# Computed electron affinity and mean nearest-neighbour distance across films that contain nitrogen

Using the unnamed code with r2SCAN, we obtained the electron affinity and mean nearest-neighbour distance of 18 films that contain nitrogen, listed below.

| crystal | crystal structure | film | electron affinity (eV) | mean nearest-neighbour distance (Å) |
|---|---|---|---|---|
| Sn3N4(0001) | P6_3/m | 6.9 Å | 5.440 | 1.99 |
| MgZn2N2(11-20) | P-3m1 | 8.3 Å | 4.430 | 2.04 |
| ScInN2(11-20) | R-3m | 6.5 Å | 4.044 | 2.12 |
| GaN(110) | zinc blende | 14.6 Å | 3.971 | 1.92 |
| AlGa2N3(100) | Imm2 | 6.3 Å | 3.622 | 1.85 |
| YSc2N3(001) | Immm | 19.5 Å | 3.477 | 2.22 |
| GaAlN2(100) | P-4m2 | 11.0 Å | 3.334 | 1.88 |
| ScN(001) | rock salt | 8.9 Å | 3.196 | 2.18 |
| Y3In2N5(11-20) | R-3m | 5.2 Å | 3.190 | 2.19 |
| Ga2PN(11-20) | P3m1 | 3.5 Å | 3.065 | 1.94 |
| Mg2ZnSi3N6(010) | Cm | 13.8 Å | 3.004 | 1.76 |
| Sc4AlN5(010) | Immm | 6.6 Å | 2.948 | 2.15 |
| Mg3N2(10-10) | P6_3/mmc | 12.0 Å | 2.767 | 2.05 |
| ScAl6In2N9(11-20) | – | 10 Å, Sc at the surface | 2.661 | 1.90 |
| AlN(10-10) | wurtzite | 16.2 Å | 2.532 | 1.85 |
| SrN6(010) | Fddd | 14.4 Å | 1.969 | 1.38 |
| Ba3ZnN2O(110) | P4/mmm | 11.5 Å | 1.665 | 2.26 |
| KCSN(010) | Pbcm | 16.4 Å | 1.565 | 1.72 |

In this table, the mean nearest-neighbour distance and the electron affinity show no clear relation. With almost equal mean nearest-neighbour distances of 2.04 Å and 2.05 Å, MgZn2N2(11-20) and Mg3N2(10-10) still differ clearly in electron affinity: 4.430 eV against 2.767 eV. The electron affinity ranges from 1.565 eV for KCSN(010) to 5.440 eV for Sn3N4(0001).